This table contains calculated lattice parameter a, maximum zone-centre phonon frequency without LO shift and Poisson's ratio for 9 crystals with the zinc-blende structure. Method: MACE-MPA-0. Program: MACE 0.3.16.

```
crystal	a (Å)	max. phonon at Γ, no LO shift (cm⁻¹)	Poisson's ratio
InSb	6.611	171	0.32
HgSe	6.290	104	0.35
GaAs	5.739	247	0.28
GaP	5.508	331	0.28
InN	5.062	437	0.32
GaN	4.538	498	0.24
AlN	4.409	617	0.26
SiC	4.387	745	0.21
BN	3.635	966	0.16
```

Where the maximum zone-centre phonon frequency without LO shift is higher, the Poisson's ratio is mostly lower. Against the trend, InN, although its maximum zone-centre phonon frequency without LO shift (437 cm⁻¹) is higher than that of GaAs (247 cm⁻¹), has a Poisson's ratio of 0.32, which is higher than the 0.28 of GaAs.